# Substitution energy and distance to the site's neighbours in silver-doped crystals

I ran PBEsol calculations in Quantum ESPRESSO on 10 silver-doped crystals to get their substitution energy and distance to the site's neighbours. The table gives the results.

```
crystal,crystal structure,defect,substitution energy (eV),mean distance to neighbours (Å)
Si3SnO8,Pmmm,"Ag-doped, cell of 36 atoms",10.306,2.0094
SrF2,fluorite,"Ag-doped, cell of 24 atoms",9.361,2.4201
NaF,rock salt,"Ag-doped, cell of 32 atoms",3.804,2.4145
HfTiC,Cmmm,"Ag-doped, cell of 24 atoms",2.758,2.2289
Ta2W2Mo,R3m,"Ag-doped, cell of 35 atoms",2.515,2.7861
Zn4Cd2SeS5,P3m1,"Ag-doped, cell of 36 atoms",1.172,2.5094
AlCoCu,half-Heusler,"Ag-doped, cell of 24 atoms",0.839,2.5204
AlCu,P4/mmm,"Ag-doped, +1.5% biaxial strain in the (001) plane, cell of 32 atoms",0.544,2.7953
TiAlRu2,Heusler,"Ag-doped, cell of 32 atoms",0.531,2.6884
Cr2CuSe4,spinel,"Ag-doped, cell of 28 atoms",0.497,2.4883
```

Crystals with a larger distance to the site's neighbours mostly have a lower substitution energy, though not without exceptions. Ag-doped Ta2W2Mo does not fit this: its distance to the site's neighbours is larger than that of Ag-doped Cr2CuSe4 (2.7861 Å against 2.4883 Å), yet its substitution energy is higher (2.515 eV against 0.497 eV).

A further exception appears when I compare Ag-doped SrF2 with Ag-doped HfTiC. Ag-doped SrF2 has the larger distance to the site's neighbours of the two, 2.4201 Å against 2.2289 Å, yet the substitution energy of Ag-doped SrF2 is higher, with 9.361 eV against 2.758 eV for Ag-doped HfTiC. Averaged over the 3 crystals that contain aluminium, the distance to the site's neighbours is 2.6680 Å. For the rest it is 2.4081 Å. The largest distance to the site's neighbours here belongs to Ag-doped AlCu, at 2.7953 Å. At the other end is Ag-doped Si3SnO8, with 2.0094 Å. Ag-doped SrF2 and Ag-doped NaF have nearly the same distance to the site's neighbours (2.4201 Å and 2.4145 Å), but clearly different values of substitution energy: 9.361 eV and 3.804 eV. I treat the defects as neutral and give their energies for atoms exchanged with the pure elements.